# Volume per atom, maximum atomic spin moment and band gap for a set of crystals that contain potassium

The table lists 8 crystals that contain potassium with their volume per atom, maximum atomic spin moment and band gap. We calculate all values with PBEsol in GPAW.

```
crystal,volume per atom (Å³),max. spin moment of an atom (μB),band gap (eV)
RbKCu2Br3Cl3 (Cm),25.66,0.372,0.00
K2MgNiF6 (P4/mmm),12.75,1.716,0.84
KVS2 (R3m),19.89,1.786,0.00
KNa2VF6 (Fm-3m),16.40,1.801,0.00
KVTe2 (R3m),28.28,1.958,0.00
KNa2CrF6 (Fm-3m),15.96,2.695,1.84
KMnAgS2 (I-4m2),21.84,4.069,0.65
K2NaFeF6 (Fm-3m),14.31,4.125,1.49
```

The 3 crystals that contain vanadium have a mean band gap of 0.00 eV. The others have a mean of 0.96 eV. As a rule, a larger band gap comes with a smaller volume per atom. The rule is a tendency, not a law.

K2MgNiF6 has a band gap of 0.84 eV and a volume per atom of 12.75 Å³. KNa2CrF6 has a larger band gap, 1.84 eV. Its volume per atom, 15.96 Å³, is nonetheless larger. This pair goes against the trend. KMnAgS2 and KNa2VF6 give one more counterexample. Here KMnAgS2 has the larger band gap: 0.65 eV versus 0.00 eV. But the volume per atom of KMnAgS2 is 21.84 Å³, and that value is larger than the 16.40 Å³ of KNa2VF6. Band gaps calculated with PBEsol are usually smaller than measured ones. These results say nothing about whether each crystal can be made. Some of the crystals exist only on paper.